Calculated electron affinity, ionisation energy and minimum direct gap of films with (100) faces

The table below lists the electron affinity, ionisation energy and minimum direct gap of 14 films with (100) faces, all calculated with HSE06@PBE in GPAW. Before these calculations, all structures were relaxed with PBE.

| crystal | crystal structure | film | electron affinity (eV) | ionisation energy (eV) | minimum direct gap (eV) |
|---|---|---|---|---|---|
| Si2Sn(100) | I-4m2 | 6.2 Å, H-capped | 3.339 | 5.0 | 1.63 |
| Si5Ge(100) | Imm2 | 7.8 Å, H-capped | 3.199 | 5.1 | 1.90 |
| In5AsP4(100) | Imm2 | 6.4 Å | 4.321 | 5.5 | 1.42 |
| GaIn2AsP2(100) | Imm2 | 8.3 Å | 3.714 | 5.6 | 1.85 |
| Ga5SbP4(100) | Imm2 | 6.0 Å | 4.627 | 5.6 | 1.19 |
| AlGa4P5(100) | Imm2 | 5.8 Å | 4.779 | 5.9 | 1.42 |
| Al3AsP2(100) | I-4m2 | 9.9 Å | 4.386 | 6.0 | 1.82 |
| Al5As2P3(100) | Imm2 | 4.0 Å | 3.443 | 6.3 | 2.94 |
| LaClO(100) | P4/nmm | 8.3 Å | 0.832 | 7.0 | 6.25 |
| Cs2SnCl6(100) | Fm-3m | 7.6 Å | 4.005 | 8.2 | 4.20 |
| HfO2(100) | rutile | 12.1 Å | 3.095 | 8.9 | 5.85 |
| SiGeO4(100) | Cmmm | 6.1 Å | 4.673 | 9.6 | 4.91 |
| SiO2(100) | rutile | 6.4 Å | 3.599 | 10.1 | 6.53 |
| MgF2(100) | rutile | 4.7 Å | 2.703 | 11.3 | 8.65 |

In this set, no crystal exceeds MgF2(100) in minimum direct gap (8.65 eV), and none falls below Ga5SbP4(100) (1.19 eV). There is a general tendency for the ionisation energy to be higher where the minimum direct gap is larger. The tendency breaks down for Si5Ge(100) and AlGa4P5(100): Si5Ge(100) has the larger minimum direct gap of the two (1.90 eV against 1.42 eV), yet its ionisation energy (5.1 eV) is lower than that of AlGa4P5(100) (5.9 eV). A useful split is between the 6 crystals that contain phosphorus and the others. The mean minimum direct gap is 1.77 eV for the former and 4.99 eV for the latter.